The following table summarises band gap and volume per atom for 8 crystals of space group Cmmm. The values were computed in Quantum ESPRESSO at the BLYP level. Band gaps calculated with BLYP are usually smaller than measured ones.

| crystal | band gap (eV) | volume per atom (Å³) |
|---|---|---|
| SiGeO4 | 2.4 | 9.13 |
| SnSiO4 | 1.6 | 10.49 |
| TiGeO4 | 1.2 | 10.56 |
| HfSiO4 | 1.9 | 10.69 |
| ZrSiO4 | 1.5 | 10.82 |
| Ta3AlC4 | 0.0 | 11.23 |
| TiTa3C4 | 0.0 | 11.34 |
| Ta3NbC4 | 0.0 | 11.61 |

Crystals with a larger band gap tend to have a smaller volume per atom, though not without exceptions. One departure from this is found for HfSiO4 compared with SnSiO4. The band gap is larger for HfSiO4 (1.9 eV against 1.6 eV), but the volume per atom is larger (10.69 Å³ against 10.49 Å³).